Computed minimum direct gap, volume per atom and formation energy of crystals of space group R-3m

I calculated minimum direct gap, volume per atom and formation energy for 11 crystals of space group R-3m with HSE06, using VASP. The results are collected in the table below.

```
crystal  minimum direct gap (eV)  volume per atom (Å³)  formation energy (eV/atom)
ScAuTe2                    1.635                32.929                     −0.9032
GaInN2                     1.885                10.921                      0.1206
Li4NF                      1.938                 9.863                     −1.2032
CuInS2                     2.386                22.846                     −0.5250
ScAuSe2                    2.470                26.426                     −1.2313
Li4IN                      2.921                15.395                     −0.6979
ScAuO2                     2.998                13.907                     −2.3631
ScAuS2                     3.125                23.000                     −1.3797
MgZnS2                     3.348                23.020                     −0.9622
CuScO2                     3.707                12.873                     −2.5753
SrZnO2                     4.419                19.044                     −2.0600
```

The largest minimum direct gap in the table belongs to SrZnO2 (4.419 eV), the smallest to ScAuTe2 (1.635 eV). The minimum direct gap and the formation energy tend to move in opposite directions: a larger minimum direct gap usually comes with a lower formation energy.

An exception is Li4IN: its minimum direct gap (2.921 eV) is larger than that of Li4NF (1.938 eV), yet its formation energy (−0.6979 eV/atom) is higher than that of Li4NF (−1.2032 eV/atom). Likewise, CuInS2 does not follow the tendency when compared with ScAuTe2. With 2.386 eV it has the larger minimum direct gap (against 1.635 eV for ScAuTe2), while its formation energy is higher than that of ScAuTe2, at −0.5250 eV/atom versus −0.9032 eV/atom.